# Band gap, ionisation energy and energy above the bulk of single layers

Below are the band gap, ionisation energy and energy above the bulk of 12 single layers. They come from PBE+D3(BJ) calculations in ABINIT 10.8.3.

```
crystal    band gap (eV)  ionisation energy (eV)  energy above the bulk (J/m²)
Na2SnH6O6            3.9                     6.0                         0.493
Sb2Te2Se             0.7                     4.9                         0.451
Li2TeO3              3.8                     5.4                         0.443
LiHO                 3.9                     5.1                         0.434
SnSe2                0.7                     6.0                         0.368
Bi2S3                1.1                     6.4                         0.351
MgAl2S4              2.1                     5.3                         0.284
InAgI4               0.7                     5.5                         0.247
MgBr2                4.9                     7.3                         0.205
LiBiBr4              2.5                     7.0                         0.197
ZnCdCl4              4.1                     7.8                         0.196
MgCl2                6.1                     8.2                         0.195
```

In most cases, a higher energy above the bulk goes with a lower ionisation energy. Compare Na2SnH6O6 with MgAl2S4. The energy above the bulk of Na2SnH6O6 is higher, at 0.493 J/m² against 0.284 J/m². But its ionisation energy is higher, at 6.0 eV against 5.3 eV.